Effective electron mass and band gap of crystals that contain gallium

The table lists effective electron mass and band gap for 11 crystals that contain gallium. We compute every value with PW91, running VASP. Before these calculations, we relax the crystal structures with a different method, PBEsol.

```
crystal       structure  electron mass (mₑ)  band gap (eV)
Ga2CuAgO4         P-6m2                0.43            0.5
Sc4GaInN6            Pm                0.44            1.1
AlGaIn6N8            Cm                0.11            0.5
VGaC2            P6_3mc                0.63            0.4
Al2GaIn4As7          C2                0.03            0.4
GaAuS2             R-3m                0.25            0.6
LiGaS2            P-3m1                0.39            1.4
AlGaO3              R32                0.32            4.1
Al2GaInSbAs5         Cm                0.22            0.3
GaAlAs2              Cm                0.07            1.1
Ga2CuAuO4         P-6m2                0.43            0.3
```

- VGaC2 has the largest effective electron mass in the table, 0.63 mₑ, and Al2GaIn4As7 has the smallest, 0.03 mₑ.
- If we plot band gap against effective electron mass for these crystals, we get no clear pattern.
- If we split the table, the 5 crystals that contain aluminium average 0.15 mₑ in effective electron mass, while the rest average 0.43 mₑ.